# Point defects in crystals that contain silicon: maximum shift of a host atom and density of states near the Fermi level

Listed here are 15 point defects in crystals that contain silicon together with their maximum shift of a host atom and density of states near the Fermi level, each value having been calculated at the PBE level in CP2K 2026.2.

```json
[
  {"crystal": "Si3Ge2Sn2C3", "crystal structure": "P3m1", "defect": "Si-on-Ge antisite (3-fold site), cell of 30 atoms", "max. shift of a host atom (Å)": 0.04, "DOS within 0.4 eV of the Fermi level (states/eV per atom)": 0.1},
  {"crystal": "Si4GeC", "crystal structure": "P3m1", "defect": "Si-on-C antisite, cell of 24 atoms", "max. shift of a host atom (Å)": 0.32, "DOS within 0.4 eV of the Fermi level (states/eV per atom)": 0.1},
  {"crystal": "Si3Ge4C", "crystal structure": "P3m1", "defect": "Si vacancy (site 1 of 3), cell of 31 atoms", "max. shift of a host atom (Å)": 0.37, "DOS within 0.4 eV of the Fermi level (states/eV per atom)": 0.1},
  {"crystal": "SiGe2Pb", "crystal structure": "P3m1", "defect": "Pb-on-Ge antisite (next to 3 Ge and 1 Si), cell of 36 atoms", "max. shift of a host atom (Å)": 0.20, "DOS within 0.4 eV of the Fermi level (states/eV per atom)": 0.1},
  {"crystal": "Si2Ge3C", "crystal structure": "Cm", "defect": "Si vacancy (next to 1 C), cell of 35 atoms", "max. shift of a host atom (Å)": 0.40, "DOS within 0.4 eV of the Fermi level (states/eV per atom)": 0.2},
  {"crystal": "Si4Ge6SnPb", "crystal structure": "Pm", "defect": "Pb interstitial, cell of 25 atoms", "max. shift of a host atom (Å)": 2.29, "DOS within 0.4 eV of the Fermi level (states/eV per atom)": 0.2},
  {"crystal": "CoNiSi4", "crystal structure": "Pmmn", "defect": "Co interstitial, cell of 25 atoms", "max. shift of a host atom (Å)": 0.12, "DOS within 0.4 eV of the Fermi level (states/eV per atom)": 0.2},
  {"crystal": "MoSi2", "crystal structure": "Fmmm", "defect": "Si-on-Mo antisite, +0.75% biaxial strain in the (110) plane, cell of 27 atoms", "max. shift of a host atom (Å)": 0.05, "DOS within 0.4 eV of the Fermi level (states/eV per atom)": 0.3},
  {"crystal": "CoSi2", "crystal structure": "fluorite", "defect": "Si interstitial, cell of 49 atoms", "max. shift of a host atom (Å)": 2.02, "DOS within 0.4 eV of the Fermi level (states/eV per atom)": 0.3},
  {"crystal": "PdRuSi4", "crystal structure": "R-3m", "defect": "Pd-on-Ru antisite, cell of 24 atoms", "max. shift of a host atom (Å)": 0.05, "DOS within 0.4 eV of the Fermi level (states/eV per atom)": 0.3},
  {"crystal": "Pt2Si3", "crystal structure": "P6_3/mmc", "defect": "Si-on-Pt antisite, cell of 40 atoms", "max. shift of a host atom (Å)": 0.37, "DOS within 0.4 eV of the Fermi level (states/eV per atom)": 0.3},
  {"crystal": "NiSi2", "crystal structure": "fluorite", "defect": "Ni vacancy, cell of 23 atoms", "max. shift of a host atom (Å)": 0.17, "DOS within 0.4 eV of the Fermi level (states/eV per atom)": 0.3},
  {"crystal": "TiTa2Si4Ge2", "crystal structure": "C2", "defect": "Ta vacancy, cell of 26 atoms", "max. shift of a host atom (Å)": 0.16, "DOS within 0.4 eV of the Fermi level (states/eV per atom)": 0.3},
  {"crystal": "TaSiC2", "crystal structure": "P6_3mc", "defect": "C vacancy (next to 3 Si and 1 Ta), cell of 31 atoms", "max. shift of a host atom (Å)": 0.32, "DOS within 0.4 eV of the Fermi level (states/eV per atom)": 0.4},
  {"crystal": "Ti3NbSi4", "crystal structure": "Pmmm", "defect": "Si vacancy (site 2 of 2), −1.2% biaxial strain in the (001) plane, cell of 31 atoms", "max. shift of a host atom (Å)": 0.10, "DOS within 0.4 eV of the Fermi level (states/eV per atom)": 0.6}
]
```

The maximum shift of a host atom and the density of states near the Fermi level show no evident connection across these crystals. At the upper end of the range of maximum shifts of a host atom stands the Pb interstitial in Si4Ge6SnPb with 2.29 Å, and at the lower end the Si-on-Ge antisite in Si3Ge2Sn2C3 with 0.04 Å.